The table below lists the minimum direct gap and ionisation energy of 8 films with (10-10) faces, calculated with PBEsol in VASP.

```
crystal,crystal structure,film,minimum direct gap (eV),ionisation energy (eV)
GaInS3(10-10),R32,7.3 Å,1.5,6.35
CdSe(10-10),–,"11 Å, Se at the surface",1.1,5.68
InN(10-10),wurtzite,12.2 Å,0.2,5.19
HgTe(10-10),wurtzite,12.0 Å,0.4,4.86
Pb2SeS(10-10),R-3m,4.9 Å,1.2,4.75
GaSb(10-10),–,"8 Å, Sb at the surface",0.6,4.56
Zn3TeS2(10-10),–,"10 Å, Te at the surface",0.8,4.35
C(10-10),P6_3/mmc,"4.3 Å, H-capped",2.6,3.57
```

For this set of crystals, the minimum direct gap neither rises nor falls consistently with the ionisation energy. The largest minimum direct gap here is that of C(10-10), 2.6 eV, and the smallest is found for InN(10-10), 0.2 eV.